Calculations with PBEsol in GPAW gave the transverse speed of sound and lattice parameter a of 7 crystals of the ReO3 type. The table below shows the results. The mean atomic mass comes from the formula alone, not from the calculations.

```
crystal  transverse speed of sound (km/s)  mean atomic mass (u)  a (Å)
WSe3                                2.298                   105   4.89
WS3                                 3.070                    70   4.64
OsO3                                4.061                    60   3.72
ReO3                                4.228                    59   3.74
WO3                                 4.322                    58   3.80
MoO3                                5.114                    36   3.78
AlF3                                5.166                    21   3.63
```

If the crystals are ranked by transverse speed of sound, the ranking by mean atomic mass runs exactly the other way. This holds without exception. Of the crystals in the table, AlF3 has the highest transverse speed of sound, at 5.166 km/s. WSe3 has the lowest, at 2.298 km/s.

Going down the group gives the series WO3 4.322 km/s, WS3 3.070 km/s, WSe3 2.298 km/s. The transverse speed of sound drops at every step. The mean transverse speed of sound is 3.230 km/s for the 3 crystals that contain tungsten. It is 4.642 km/s for the rest.